Calculated density and lattice parameter a for crystals of space group P-4m2 that contain phosphorus

Here we look at 10 crystals of space group P-4m2 that contain phosphorus. The table shows their density and lattice parameter a. We calculated these values with GFN1-xTB, using tblite 0.8.0. The column with the mean atomic mass needs no calculation. You can get it from the formula alone.

| crystal | mean atomic mass (u) | density (g/cm³) | a (Å) |
|---|---|---|---|
| In4SbAsP2 | 89.74 | 5.201 | 4.330 |
| GaIn3P4 | 67.26 | 4.420 | 4.148 |
| GaIn2BP4 | 54.26 | 4.204 | 3.859 |
| AlGaAsP | 50.65 | 3.783 | 3.988 |
| Al3GaIn2P6 | 47.18 | 3.402 | 4.032 |
| Al2GaInP4 | 45.30 | 3.309 | 4.014 |
| Al3InP4 | 39.96 | 2.921 | 4.020 |
| B3SbP4 | 34.76 | 4.011 | 3.131 |
| InB3P4 | 33.89 | 3.745 | 3.392 |
| Al5GaP6 | 32.54 | 2.501 | 3.942 |

Which crystal has the largest lattice parameter a? The answer is In4SbAsP2, with 4.330 Å. The smallest lattice parameter a is found for B3SbP4, with 3.131 Å. A pattern appears when we sort by lattice parameter a. As the lattice parameter a becomes larger, the mean atomic mass mostly becomes higher. Some crystals may break the pattern.

Take Al3InP4 and GaIn2BP4 as a counterexample. Their lattice parameter a values are 4.020 Å and 3.859 Å. Their mean atomic mass values are 39.96 u and 54.26 u. So Al3InP4 has the larger lattice parameter a, but its mean atomic mass is lower. Take the 3 crystals that contain boron. Their lattice parameter a averages 3.461 Å. The other crystals average 4.068 Å.